### Effective electron mass, volume per atom, minimum direct gap and density of crystals that contain tin

For this table we took 9 crystals that contain tin and ran r2SCAN calculations in VASP to get their effective electron mass, volume per atom, minimum direct gap and density.

| crystal | electron mass (mₑ) | volume per atom (Å³) | minimum direct gap (eV) | density (g/cm³) |
|---|---|---|---|---|
| HfSnO4 (Pmma) | 0.76 | 20.253 | 3.69 | 4.936 |
| HfCd2Cu4SnS8 (Amm2) | 0.19 | 21.135 | 0.73 | 5.071 |
| SiGeSn2O8 (Imm2) | 0.27 | 10.358 | 2.50 | 6.227 |
| ZrHfSn2O8 (P422) | 0.48 | 11.186 | 3.68 | 7.857 |
| Hf3SnO8 (P-4m2) | 0.47 | 11.062 | 3.30 | 9.785 |
| GeSn3O8 (P312) | 0.46 | 22.254 | 2.81 | 3.462 |
| SnSiO4 (I4_1md) | 0.30 | 9.978 | 3.26 | 5.846 |
| HfCd4SnO8 (P2/m) | 0.22 | 12.876 | 1.53 | 8.059 |
| Sc2Sn2O7 (C2/m) | 0.49 | 14.483 | 3.61 | 4.579 |

Crystals whose effective electron mass was larger usually had a minimum direct gap that was larger as well, with some exceptions. GeSn3O8 and SnSiO4 were among the cases that broke the trend. With 0.46 mₑ, GeSn3O8 had an effective electron mass that was larger than the 0.30 mₑ of SnSiO4, and still its minimum direct gap of 2.81 eV was smaller than the 3.26 eV of SnSiO4. HfSnO4 stood out with the largest effective electron mass of the set, 0.76 mₑ, and HfCd2Cu4SnS8 with the smallest effective electron mass, 0.19 mₑ.